# Calculated linear thermal expansion coefficient at 300 K, Debye temperature and bulk modulus of crystals that contain hafnium

For 15 crystals that contain hafnium, the table lists linear thermal expansion coefficient at 300 K, Debye temperature and bulk modulus as calculated at the PBEsol level in VASP 6.6.1. The mean atomic mass column comes from the formula alone, not from the calculations.

| crystal | structure | mean atomic mass (u) | linear thermal expansion at 300 K (×10⁻⁶/K) | elastic Debye temperature (K) | bulk modulus (GPa) |
|---|---|---|---|---|---|
| Hf3Be | P6_3/mmc | 136 | 8.25 | 236.74 | 110.01 |
| HfAg | P4/nmm | 143 | 9.60 | 269.64 | 133.39 |
| Zr3HfNi4Sn4 | P-43m | 97 | 8.02 | 381.21 | 136.22 |
| HfPdSn | half-Heusler | 135 | 7.64 | 294.83 | 138.42 |
| Y2HfB6 | R-3m | 47 | 5.69 | 765.80 | 200.38 |
| HfPdRuSi2 | I-4m2 | 88 | 8.32 | 405.89 | 202.30 |
| HfWSi | Pnma | 130 | 5.86 | 384.97 | 213.65 |
| Hf3SiO8 | Immm | 58 | 4.26 | 528.75 | 232.74 |
| ZrHf2C2N | I4mm | 81 | 5.51 | 605.76 | 261.18 |
| Hf4C3N | Pm-3m | 96 | 5.57 | 567.75 | 265.69 |
| Hf3NbB8 | P6/mmm | 60 | 5.04 | 747.16 | 274.04 |
| ScHf3N4 | Pm-3m | 80 | 6.01 | 579.69 | 276.65 |
| Hf4CN3 | Pm-3m | 96 | 5.79 | 536.58 | 284.65 |
| ZrHf3N4 | Pm-3m | 85 | 6.07 | 544.76 | 287.51 |
| HfNb3B8 | P6/mmm | 45 | 5.48 | 828.39 | 293.05 |

HfAg has the largest linear thermal expansion coefficient at 300 K in the table, at 9.60 ×10⁻⁶/K, and Hf3SiO8 the smallest, at 4.26 ×10⁻⁶/K. On the whole, the linear thermal expansion coefficient at 300 K rises with the mean atomic mass, though not for every pair. The tendency does not hold for HfWSi and HfPdRuSi2. Although HfWSi has the higher mean atomic mass, 130 u compared with 88 u, its linear thermal expansion coefficient at 300 K of 5.86 ×10⁻⁶/K is smaller than the 8.32 ×10⁻⁶/K of HfPdRuSi2.